For 12 point defects in crystals that contain iridium, the distance to the site's neighbours and change in volume per atom were computed with SevenNet-0 in SevenNet. The table shows them.

| crystal | crystal structure | defect | mean distance to neighbours (Å) | change in volume (%) |
|---|---|---|---|---|
| Ni5Pt2IrSi4 | P3m1 | 20% Ag | 2.82 | 7.1 |
| Mn3Ir | P6_3/mmc | 8.33% Mo | 2.62 | 3.2 |
| TaIrO4 | Pmn2_1 | 25% Sb | 2.25 | 2.4 |
| Ir5Sn7 | I4mm | Bi-doped, cell of 36 atoms | 2.80 | 0.5 |
| IrRuO4 | Cmmm | N-doped, −1.5% biaxial strain in the (100) plane, cell of 24 atoms | 1.91 | 0.2 |
| Ir3WO8 | R-3 | 6.25% N | 1.91 | 0.1 |
| Al8Cu3Ir | C222 | 3.12% Zn | 2.99 | 0.1 |
| LaIrGe3 | I4mm | 6.67% Ga | 2.64 | 0.0 |
| BaIr2B2 | I4/mmm | C-doped, cell of 25 atoms | 2.08 | -0.4 |
| IrO2 | P4_2/mnm | Ga-doped, cell of 24 atoms | 2.00 | -0.7 |
| Ir | fcc | 3.7% Co | 2.72 | -0.8 |
| SmScIr4 | F-43m | 25% Fe | 2.54 | -5.8 |

Ni5Pt2IrSi4 with 20% Ag has the largest change in volume per atom in the table (7.1 %). The smallest change in volume per atom belongs to SmScIr4 with 25% Fe (-5.8 %). Sorting by distance to the site's neighbours does not sort the change in volume per atom in any recognizable way. Ni5Pt2IrSi4 with 20% Ag and Bi-doped Ir5Sn7 have nearly the same distance to the site's neighbours (2.82 Å and 2.80 Å) but clearly different changes in volume per atom (7.1 % and 0.5 %).